Table of maximum zone-centre phonon frequencies without LO shift for crystals that contain magnesium

With PET-OMat-S in UPET 0.3.1, the maximum zone-centre phonon frequencies without LO shift were calculated for 13 crystals that contain magnesium, and the table collects the results. Unlike the other columns, the mean atomic mass is fixed by the formula alone.

```
crystal       structure  mean atomic mass (u)  max. phonon at Γ, no LO shift (cm⁻¹)
MgInB2C2           Pmm2                 30.79                               1222.23
Mg4HfSi2SnN8         P1                 35.17                                822.35
MgCdGe2O4           R3m                 43.25                                524.59
MgO            P6_3/mmc                 20.15                                521.00
MgZnF4           I4_1/a                 27.61                                485.32
MgGa2S4            Cccm                 41.71                                400.58
MgCu3HgS5           R3m                 57.58                                365.35
Mg3HgSeS3          P3m1                 56.08                                355.10
MgCd3Se2S2         Cmm2                 72.95                                309.06
MgMnGe           P4/nmm                 50.62                                279.32
MgZnCd3Te4Se       C222                101.63                                245.68
MgSnTeSe            R3m                 87.40                                217.30
MgInAg2         Heusler                 88.72                                186.93
```

Crystals with a higher mean atomic mass tend to have a lower maximum zone-centre phonon frequency without LO shift. A counterexample is MgInB2C2, whose mean atomic mass of 30.79 u is higher than the 20.15 u of MgO, while its maximum zone-centre phonon frequency without LO shift, 1222.23 cm⁻¹, is higher than the 521.00 cm⁻¹ found for MgO. No crystal in the table exceeds the maximum zone-centre phonon frequency without LO shift of MgInB2C2 (1222.23 cm⁻¹), and none falls below that of MgInAg2 (186.93 cm⁻¹).